## Density of states near the Fermi level and distance to the site's neighbours of point defects in crystals that contain gallium

The table lists density of states near the Fermi level and distance to the site's neighbours for 20 point defects in crystals that contain gallium. All values were calculated with r2SCAN in the unnamed code.

```
crystal,crystal structure,defect,DOS within 0.4 eV of the Fermi level (states/eV per atom),mean distance to neighbours (Å)
Ti4Al3Ga,Pmmm,"Nb-doped, cell of 32 atoms",0.73,2.83
ThGaRh,P-62m,11.1% Zr,0.62,3.05
La3GaO,Pm-3m,"B-doped, cell of 40 atoms",0.61,2.56
ThGaIr,P-62m,"Ru-doped, cell of 27 atoms",0.60,2.92
GaFe3,P6_3/mmc,"Co-doped, cell of 24 atoms",0.59,2.57
GaMo2C,P6_3/mmc,"Nb-doped, cell of 32 atoms",0.55,2.16
LaGa2PtIr,Cmme,"Au-doped, cell of 30 atoms",0.48,2.61
MnGaGe,P4/nmm,"As-doped, cell of 24 atoms",0.44,2.73
Ti2GaN,P6_3/mmc,25% C,0.41,2.09
Ti2GaC,P6_3/mmc,"B-doped, cell of 32 atoms",0.38,2.15
GaFeCo2,Heusler,"Si-doped, cell of 32 atoms",0.38,2.40
Ca3Ga8,Immm,12.5% Zn,0.31,2.47
Lu2Ga8Co,P4/mmm,12.5% Al,0.31,2.46
Zr5Ga2C3,R-3m,"Ti-doped, cell of 30 atoms",0.30,2.33
Ga5Sb4As,R3m,25% Te,0.26,2.73
Ga3Pt2,P-3m1,5.56% Cd,0.22,2.73
Ga2AsN,R3m,"Sn-doped, cell of 28 atoms",0.13,2.56
GaInBAs3,P3m1,"Sn-doped, cell of 24 atoms",0.11,2.46
Ga4In2Sb3P3,Pmm2,"Zn-doped, cell of 24 atoms",0.11,2.58
Ga7Sb6As,R3m,5.56% Se,0.08,2.62
```

No clear trend links density of states near the Fermi level to distance to the site's neighbours in this set.